**Crystals that contain arsenic: shear modulus, elastic constant C33, elastic constant C44 and Poisson's ratio**

The table below gives the shear modulus, elastic constant C33, elastic constant C44 and Poisson's ratio of 10 crystals that contain arsenic, calculated with HSE06 in VASP.

| crystal | shear modulus (GPa) | C33 (GPa) | C44 (GPa) | Poisson's ratio |
|---|---|---|---|---|
| CsZnAs (P-6m2) | 22 | 55.82 | 13.1 | 0.24 |
| MgSnAs2 (I-42d) | 26 | 74.86 | 35.6 | 0.29 |
| CaMg2AsP (P3m1) | 42 | 99.43 | 45.3 | 0.21 |
| MgSiAs2 (I-42d) | 33 | 77.94 | 47.4 | 0.29 |
| CdSiAs2 (I-42d) | 36 | 92.65 | 48.5 | 0.28 |
| Ga2CdSiAs4 (I-42m) | 42 | 104.56 | 54.2 | 0.25 |
| Al4GaAs3N2 (I-4m2) | 59 | 146.13 | 67.3 | 0.27 |
| B2SbAs (P-4m2) | 112 | 247.88 | 129.5 | 0.16 |
| B2AsP (P-4m2) | 156 | 331.37 | 178.1 | 0.13 |
| B2AsN (P-4m2) | 185 | 456.36 | 186.2 | 0.18 |

If we sort the table by shear modulus, B2AsN comes out on top with 185 GPa and CsZnAs at the bottom with 22 GPa. On the whole, shear modulus and elastic constant C33 move in the same direction here. Crystals with a higher shear modulus mostly show a higher elastic constant C33. Among the crystals that contain boron, of which there are 3, the shear modulus averages 151 GPa. The rest of the table averages 37 GPa.